The table below lists the density and volume per atom of 13 crystals with the hcp structure, all calculated with PBEsol in GPAW.

```
crystal  density (g/cm³)  volume per atom (Å³)
Be                   1.9                   7.8
Co                   9.4                  10.4
Rh                  12.5                  13.7
Ir                  22.6                  14.1
Pd                  12.0                  14.7
Pt                  21.4                  15.1
Al                   2.7                  16.3
Ti                   4.8                  16.6
Ag                  10.7                  16.8
Ta                  16.5                  18.2
Hf                  13.7                  21.6
Mg                   1.8                  22.6
Sb                   7.8                  26.0
```

For these crystals, the density does not follow the volume per atom in any obvious way. The density is the mean atomic mass divided by the volume per atom. With the mass in u and the volume in Å³, multiplying by 1.6605 gives the density in g/cm³.